## Tabulated density of states near the Fermi level and work function for films that contain copper

The following table gives the calculated density of states near the Fermi level and work function of 10 films that contain copper. The calculations were carried out with PBE in CP2K 2026.2.

| crystal | crystal structure | film | DOS within 0.2 eV of the Fermi level (states/eV per atom) | work function (eV) |
|---|---|---|---|---|
| CuAuSn(001) | – | 13 Å, Sn at the surface | 0.4 | 4.57 |
| NiCu4(001) | C2/m | 16.3 Å | 0.5 | 4.51 |
| CoCuSi2(010) | – | 12 Å, Cu at the surface | 0.5 | 4.04 |
| CuS2(100) | Pnnm | 9.4 Å | 0.5 | 5.17 |
| BaCuRuAs2(100) | I-4m2 | 8.3 Å | 0.6 | 3.55 |
| CuIr3Si2(100) | – | 8 Å, Cu at the surface | 0.6 | 4.97 |
| TiAl2Cu(100) | Imm2 | 8.2 Å | 0.9 | 3.67 |
| CuPt(10-10) | R-3m | 5.5 Å | 0.9 | 5.18 |
| La2InCu2(101) | P4/mbm | 3.5 Å | 1.0 | 2.93 |
| Cu2Pd7(311) | – | 10 Å, Cu at the surface | 1.6 | 4.84 |

At one end of the range lies Cu2Pd7(311), with a density of states near the Fermi level of 1.6 states/eV per atom, and at the other end lies CuAuSn(001), with a density of states near the Fermi level of 0.4 states/eV per atom. The values of the density of states near the Fermi level are scattered without apparent order when they are set against the work function.